# Computed surface energy, mean nearest-neighbour distance, work function and density of states near the Fermi level for a set of films with (001) faces

The table below lists the surface energy, mean nearest-neighbour distance, work function and density of states near the Fermi level of 6 films with (001) faces, as calculated with r2SCAN in GPAW.

| crystal | crystal structure | film | surface energy (J/m²) | mean nearest-neighbour distance (Å) | work function (eV) | DOS within 0.2 eV of the Fermi level (states/eV per atom) |
|---|---|---|---|---|---|---|
| Mo(001) | bcc | 11.0 Å | 3.5 | 2.67 | 3.82 | 0.911 |
| TiGe2(001) | Fddd | 10.9 Å | 1.7 | 2.62 | 4.16 | 0.672 |
| TaC(001) | rock salt | 11.2 Å | 1.6 | 2.18 | 3.55 | 0.310 |
| Zr(001) | fcc | 11.2 Å | 1.5 | 3.10 | 3.84 | 1.735 |
| Au(001) | fcc | 8.3 Å | 1.0 | 2.91 | 5.05 | 0.268 |
| Ge(001) | Pm-3m | 13.5 Å | 0.5 | 2.64 | 4.49 | 0.564 |

In general, the surface energy is lower where the work function is larger. This does not hold for Mo(001) compared with TaC(001). With a larger work function, 3.82 eV versus 3.55 eV, Mo(001) nonetheless has a higher surface energy, 3.5 J/m² versus 1.6 J/m². Of the crystals listed, Mo(001) has the highest surface energy, 3.5 J/m², and Ge(001) has the lowest surface energy, 0.5 J/m².